# Distance to the site's neighbours and change in volume per atom across a set of point defects in crystals that contain bismuth

The table summarizes MACE-MPA-0+D3(BJ) results from MACE for the distance to the site's neighbours and change in volume per atom of 11 point defects in crystals that contain bismuth.

```
crystal      crystal structure                                                                defect  mean distance to neighbours (Å)  change in volume (%)
KBiF6                 P4_2/mcm                                            Sn-doped, cell of 32 atoms                           2.0179                 −1.18
ScGaBi2O6                   R3                                            Ge-doped, cell of 40 atoms                           2.3426                 −0.26
Bi2S2O                  P4/nmm                                                                  5% P                           2.5010                 −0.06
BiI                       C2/m                                            As-doped, cell of 24 atoms                           2.8013                 −1.44
BiSb2Te3                  P3m1                                            Se-doped, cell of 36 atoms                           2.8352                 −0.68
BiSb3Te4Se2                R3m                                                              11.1% Mg                           2.8981                 −1.05
BiSbTe2                   P3m1                                            In-doped, cell of 36 atoms                           2.9322                 −0.15
Cs2AgBiBr6               Fm-3m                                             K-doped, cell of 40 atoms                           2.9470                  3.03
BiSbTe2Se                  R3m                    14.3% Sn, +2.4% biaxial strain in the (0001) plane                           3.0595                  0.10
Bi2Se3                    R-3m                                                              16.7% Cl                           3.1708                  0.42
Bi4Se3                    R-3m  Br-doped, +0.8% biaxial strain in the (0001) plane, cell of 28 atoms                           3.1757                  0.71
```

The largest distance to the site's neighbours in the table belongs to Br-doped Bi4Se3 (3.1757 Å), and the smallest to Sn-doped KBiF6 (2.0179 Å). Looking down the table, the crystals with a larger distance to the site's neighbours mostly show a larger change in volume per atom as well. Not every crystal follows this pattern. Compare BiSb3Te4Se2 with 11.1% Mg and Bi2S2O with 5% P, whose distance to the site's neighbours values are 2.8981 Å and 2.5010 Å, respectively. Although the distance to the site's neighbours of BiSb3Te4Se2 with 11.1% Mg is larger, its change in volume per atom (−1.05 %) is smaller than that of Bi2S2O with 5% P (−0.06 %). The 4 crystals that contain selenium have a mean distance to the site's neighbours of 3.0760 Å, compared with 2.6253 Å for the rest. Although In-doped BiSbTe2 and K-doped Cs2AgBiBr6 are almost identical in distance to the site's neighbours (2.9322 Å versus 2.9470 Å), they differ noticeably in change in volume per atom (−0.15 % versus 3.03 %).